The following table gives maximum shift of a host atom and outward shift of the neighbours for 9 point defects in crystals that contain tin. These are calculated values, obtained with CP2K 2026.2 at the PBE level.

```
crystal    crystal structure                                                                        defect  max. shift of a host atom (Å)  mean outward shift of neighbours (Å)
HfSiSn2O8               Cmm2                                     O vacancy (site 4 of 4), cell of 23 atoms                           0.62                                  0.32
CdSnTe2                 Cmmm                             Sn-on-Te antisite (site 4 of 4), cell of 24 atoms                           0.27                                 -0.07
Si2GeSn                P-4m2  Sn-on-Si antisite, +2.4% biaxial strain in the (001) plane, cell of 32 atoms                           0.17                                  0.17
PtSn2               fluorite                                                  Sn vacancy, cell of 23 atoms                           0.16                                  0.09
SiSn                    Imm2                                           Sn-on-Si antisite, cell of 32 atoms                           0.31                                  0.17
HfSnO4                  Cmmm                                           Hf-on-Sn antisite, cell of 24 atoms                           0.02                                 -0.02
HfTiSn2S8               C2/m                           S vacancy (next to 2 Sn and 1 Ti), cell of 23 atoms                           0.42                                  0.22
Mg2Sn           antifluorite                                                  Mg vacancy, cell of 23 atoms                           0.06                                 -0.04
GeSnO4                  Pnc2                                           Ge-on-Sn antisite, cell of 24 atoms                           0.15                                 -0.11
```

There is a general tendency for the outward shift of the neighbours to be larger where the maximum shift of a host atom is larger. This does not hold for every pair. The Sn-on-Te antisite in CdSnTe2 has the larger maximum shift of a host atom (0.27 Å against 0.16 Å for the Sn vacancy in PtSn2), yet its outward shift of the neighbours is smaller: -0.07 Å against 0.09 Å. The 3 crystals that contain silicon have a mean maximum shift of a host atom of 0.37 Å, against 0.18 Å for the remainder. The O vacancy in HfSiSn2O8 shows the largest maximum shift of a host atom in the table, at 0.62 Å, whilst the Hf-on-Sn antisite in HfSnO4 shows the smallest, at 0.02 Å.